For 11 point defects in crystals that contain oxygen, I calculated the maximum atomic spin moment and maximum gap near the Fermi level with r2SCAN as implemented in VASP. The results are collected in the following table. I took the geometries from a prior relaxation with PBE.

| crystal | crystal structure | defect | max. spin moment of an atom (μB) | max. gap near the Fermi level (eV) |
|---|---|---|---|---|
| ZnBeO2 | I-42d | Au-doped, cell of 40 atoms | 0.42 | 1.41 |
| NaLiCl2O8 | Amm2 | Te-doped, cell of 24 atoms | 0.17 | 3.67 |
| Li2NbBiO6 | R-3 | 16.7% P | 0.35 | 1.09 |
| CaH2O2 | – | Ca vacancy, sheet, cell of 34 atoms | 0.26 | 4.48 |
| LuBi2ClO4 | P4/mmm | Bi interstitial, cell of 33 atoms | 0.47 | 0.34 |
| ScAlO3 | R3c | Sc vacancy, cell of 39 atoms | 0.51 | 4.44 |
| ScAl2InO6 | R3 | Cd-doped, cell of 40 atoms | 0.09 | 3.53 |
| MgO | wurtzite | Mg vacancy, cell of 35 atoms | 0.36 | 3.59 |
| LiAsO3 | R-3 | 25% Sn | 0.16 | 3.04 |
| NaMnO2 | C2/m | Pt-doped, cell of 32 atoms | 3.64 | 1.45 |
| ZrHfGe2O8 | I-4 | Ge vacancy (site 2 of 2), cell of 23 atoms | 0.67 | 3.14 |

The maximum atomic spin moments show no clear dependence on the maximum gaps near the Fermi level in this table.